# Volume per atom and c-axis lattice thermal conductivity at 300 K across crystals that contain oxygen

The values below are calculated with r2SCAN in VASP and cover the volume per atom and c-axis lattice thermal conductivity at 300 K of 20 crystals that contain oxygen. Only the mean atomic mass derives from the formula itself, not from the calculations.

| crystal | mean atomic mass (u) | volume per atom (Å³) | c-axis lattice thermal conductivity at 300 K (W/(m K)) |
|---|---|---|---|
| LiAlC2O6 (R-3) | 15 | 8.62 | 5.09 |
| NbGaO4 (I-4m2) | 38 | 12.17 | 3.28 |
| Mg4ZnO5 (I4/mmm) | 24 | 9.35 | 16.24 |
| KAs4IO6 (P6/mmm) | 47 | 18.75 | 0.42 |
| ZrGeO4 (I4_1/a) | 38 | 10.56 | 9.58 |
| RbAlC2O6 (R-3) | 23 | 12.18 | 1.68 |
| Na2O (rutile) | 21 | 16.36 | 9.82 |
| KAlC2O6 (R-3) | 19 | 11.37 | 1.80 |
| KAs4BrO6 (P6/mmm) | 43 | 18.07 | 0.46 |
| MgTiO3 (R3c) | 24 | 10.18 | 12.75 |
| MgZn2O3 (P3m1) | 34 | 11.84 | 28.99 |
| SnO2 (I4_1/amd) | 50 | 13.59 | 17.95 |
| ZrHfO4 (I4_1/a) | 56 | 11.13 | 2.84 |
| GaInAg2O4 (P-3m1) | 58 | 13.38 | 18.24 |
| NbInO4 (I-4m2) | 45 | 13.95 | 1.26 |
| AlGaAg2O4 (P-3m1) | 47 | 11.51 | 26.46 |
| ZrHf3O8 (I-42m) | 63 | 11.03 | 3.05 |
| Hf2N2O (I4/mmm) | 80 | 17.15 | 19.85 |
| MgCd2O3 (P3m1) | 50 | 14.86 | 8.35 |
| HfGeO4 (I4_1/a) | 53 | 10.26 | 9.63 |

No consistent trend links the c-axis lattice thermal conductivity at 300 K to the volume per atom among the crystals listed. Separating the 3 crystals that contain potassium from the rest gives mean values of c-axis lattice thermal conductivity at 300 K of 0.89 W/(m K) and 11.47 W/(m K), respectively.